Calculated values (MACE-MPA-0, MACE) of the change in volume per atom and distance to the site's neighbours are tabulated for 10 point defects in crystals that contain nitrogen.

```json
[
  {"crystal": "HfTiN2", "crystal structure": "P4/mmm", "defect": "V-doped, cell of 32 atoms", "change in volume (%)": -1.6, "mean distance to neighbours (Å)": 2.1711},
  {"crystal": "Mg4HfN4", "crystal structure": "P-43m", "defect": "C-doped, cell of 36 atoms", "change in volume (%)": 0.8, "mean distance to neighbours (Å)": 2.1726},
  {"crystal": "ZrTi2N3", "crystal structure": "P-3m1", "defect": "Ta-doped, cell of 24 atoms", "change in volume (%)": -1.3, "mean distance to neighbours (Å)": 2.2083},
  {"crystal": "HfNbCN", "crystal structure": "P3m1", "defect": "11.1% W", "change in volume (%)": -0.4, "mean distance to neighbours (Å)": 2.2106},
  {"crystal": "ZrHfTiN3", "crystal structure": "Imm2", "defect": "16.7% C", "change in volume (%)": 0.7, "mean distance to neighbours (Å)": 2.2204},
  {"crystal": "NbN", "crystal structure": "WC type", "defect": "C-doped, −0.5% biaxial strain in the (0001) plane, cell of 54 atoms", "change in volume (%)": 0.1, "mean distance to neighbours (Å)": 2.2346},
  {"crystal": "InN", "crystal structure": "zinc blende", "defect": "Pb-doped, cell of 32 atoms", "change in volume (%)": 1.2, "mean distance to neighbours (Å)": 2.3048},
  {"crystal": "Zr3Hf3N4", "crystal structure": "Cm", "defect": "25% O", "change in volume (%)": 0.3, "mean distance to neighbours (Å)": 2.3283},
  {"crystal": "ZrHfCN", "crystal structure": "R3m", "defect": "P-doped, cell of 28 atoms", "change in volume (%)": 2.6, "mean distance to neighbours (Å)": 2.4665},
  {"crystal": "Zr4TiN5", "crystal structure": "R-3m", "defect": "6.67% S", "change in volume (%)": 3.0, "mean distance to neighbours (Å)": 2.5137}
]
```

Crystals with a larger distance to the site's neighbours mostly have a larger change in volume per atom as well. C-doped NbN and C-doped Mg4HfN4 run against this. C-doped NbN has the larger distance to the site's neighbours (2.2346 Å against 2.1726 Å), but its change in volume per atom, 0.1 %, is smaller than the 0.8 % of C-doped Mg4HfN4. Zr4TiN5 with 6.67% S has the largest change in volume per atom (3.0 %) and V-doped HfTiN2 the smallest change in volume per atom (-1.6 %). Ta-doped ZrTi2N3 and ZrHfTiN3 with 16.7% C have nearly the same distance to the site's neighbours (2.2083 Å and 2.2204 Å) but clearly different changes in volume per atom (-1.3 % and 0.7 %).